Point defects in crystals that contain osmium: calculated maximum shift of a host atom and outward shift of the neighbours

The maximum shift of a host atom and outward shift of the neighbours of 9 point defects in crystals that contain osmium are listed below. They were computed with VASP 6.6.1, using PBEsol.

| crystal | crystal structure | defect | max. shift of a host atom (Å) | mean outward shift of neighbours (Å) |
|---|---|---|---|---|
| TiOsP | P-62m | P vacancy (next to 3 Os and 6 Ti), cell of 26 atoms | 0.287 | −0.12 |
| OsO2 | rutile | O vacancy, cell of 23 atoms | 0.145 | −0.11 |
| OsSe2 | Pa-3 | Os-on-Se antisite, cell of 24 atoms | 0.091 | −0.07 |
| OsMo3 | Pm-3n | Os-on-Mo antisite, cell of 32 atoms | 0.033 | −0.01 |
| Al4RuOs | C2/m | Ru-on-Os antisite, cell of 36 atoms | 0.012 | 0.00 |
| Os | hcp | Os vacancy, cell of 35 atoms | 0.025 | 0.00 |
| TiOs | CsCl type | Ti vacancy, cell of 31 atoms | 0.068 | 0.01 |
| OsP2 | Pnnm | P-on-Os antisite, cell of 24 atoms | 0.142 | 0.02 |
| LaOs4As12 | Im-3 | As-on-Os antisite, cell of 34 atoms | 0.153 | 0.15 |

Knowing the outward shift of the neighbours of a crystal here says little about its maximum shift of a host atom. At the top of the range in maximum shift of a host atom stands the P vacancy in TiOsP, with 0.287 Å. At the bottom stands the Ru-on-Os antisite in Al4RuOs, with 0.012 Å.